For 6 crystals that contain germanium, the mean nearest-neighbour distance, bulk modulus, estimated Vickers hardness and transverse speed of sound were calculated with PET-OMAD-S in UPET, and the results are collected in the table.

```
crystal          mean nearest-neighbour distance (Å)  bulk modulus (GPa)  estimated Vickers hardness (GPa)  transverse speed of sound (km/s)
SiGe7 (Pmn2_1)                                2.4256               69.84                                 7                               3.0
Si3Ge (Fmm2)                                  2.3593               76.09                                 5                               3.3
Si9Ge (R3m)                                   2.3547               85.63                                 7                               4.3
Si2Ge2C (Cm)                                  2.1273              107.61                                10                               3.9
Si4Ge3SnC2 (Cm)                               2.0792              101.44                                 9                               3.7
Si3Ge2SnN8 (Pm)                               1.7880              151.27                                11                               4.1
```

Crystals with a higher bulk modulus tend to have a smaller mean nearest-neighbour distance. Si2Ge2C and Si4Ge3SnC2 go against this tendency. The bulk modulus of Si2Ge2C is higher (107.61 GPa against 101.44 GPa), while its mean nearest-neighbour distance is larger: 2.1273 Å against 2.0792 Å. The largest mean nearest-neighbour distance in the table belongs to SiGe7 (2.4256 Å), the smallest to Si3Ge2SnN8 (1.7880 Å).